# Maximum zone-centre phonon frequency without LO shift, Poisson's ratio, transverse speed of sound and minimum optical phonon frequency in a set of crystals of space group Pmm2 that contain gold

Using UPET with PET-OMat-S, we calculated the maximum zone-centre phonon frequency without LO shift, Poisson's ratio, transverse speed of sound and minimum optical phonon frequency for 10 crystals of space group Pmm2 that contain gold. The table shows what came out.

```
crystal,"max. phonon at Γ, no LO shift (cm⁻¹)",Poisson's ratio,transverse speed of sound (km/s),min. optical phonon at Γ (cm⁻¹)
NiCuAuPt,214,0.3519,1.930,81.26
FeCuAuPt,217,0.3486,1.928,74.71
ZnFeNiAu,231,0.3690,1.894,79.86
CuAuPtRu,195,0.3633,1.880,74.06
NiCuAuSn,205,0.3929,1.525,47.46
GaAuAsP,327,0.3935,1.509,60.08
Ga2InAuSb4,203,0.3663,1.427,26.60
Ag2AuIr,180,0.4086,1.394,39.07
ZnAg2Au,173,0.3951,1.391,58.72
Ag5AuSn2,133,0.4135,1.175,34.37
```

The maximum zone-centre phonon frequency without LO shift spans from 133 cm⁻¹ for Ag5AuSn2 to 327 cm⁻¹ for GaAuAsP. The maximum zone-centre phonon frequency without LO shift and the transverse speed of sound mostly rise together here. Not every pair fits. GaAuAsP has a maximum zone-centre phonon frequency without LO shift of 327 cm⁻¹ and NiCuAuPt one of 214 cm⁻¹, so the maximum zone-centre phonon frequency without LO shift of GaAuAsP is higher, but the transverse speed of sound of GaAuAsP is lower: 1.509 km/s, compared with 1.930 km/s for NiCuAuPt. Taking only the 3 crystals that contain silver, we get a mean maximum zone-centre phonon frequency without LO shift of 162 cm⁻¹. The other crystals give 227 cm⁻¹.

Not every crystal in this set is necessarily one that can be made. Calculations like these do not settle that question, and some of the entries exist only on paper.